# Table of mean nearest-neighbour distance and density for crystals that contain scandium

The table below lists the mean nearest-neighbour distance and density of 11 crystals that contain scandium, calculated with PET-MAD-S 1.6 in UPET 0.3.1. The mean atomic mass is listed for reference and follows from the formula, not from any calculation.

```
crystal              mean atomic mass (u)  mean nearest-neighbour distance (Å)  density (g/cm³)
Sc2AlGaB2N6 (Cm)                    24.36                                1.725            3.928
ScTiN2 (Pmmn)                       30.21                                2.143            4.842
Sc4AlInN6 (Pmmn)                    33.81                                2.155            5.064
YSc4GaN6 (Cmmm)                     35.21                                2.222            5.005
Sc7InN8 (C2/m)                      33.85                                2.233            4.907
Y2ScAl2In3N8 (Pm)                   45.83                                2.243            6.444
YScInN3 (I4mm)                      48.45                                2.257            6.207
Y6ScAlN8 (P2/m)                     44.84                                2.354            5.506
ScVSi2 (Pmc2_1)                     38.02                                2.479            4.134
ScNi2 (cubic Laves)                 54.11                                2.562            6.705
Sc2AlAs3 (P-6m2)                    56.94                                2.722            4.641
```

Sc2AlAs3 has the largest mean nearest-neighbour distance in the table, 2.722 Å, and Sc2AlGaB2N6 the smallest, 1.725 Å. The mean nearest-neighbour distance and the mean atomic mass broadly follow each other in this table: where one is larger, the other is mostly higher. Against the tendency, the mean atomic mass of ScVSi2 is lower than that of Y2ScAl2In3N8 (38.02 u against 45.83 u), even though ScVSi2 has the larger mean nearest-neighbour distance (2.479 Å against 2.243 Å). Not every crystal here is known to be makeable. Calculations of this kind cannot show that, and some of these crystals exist only on paper.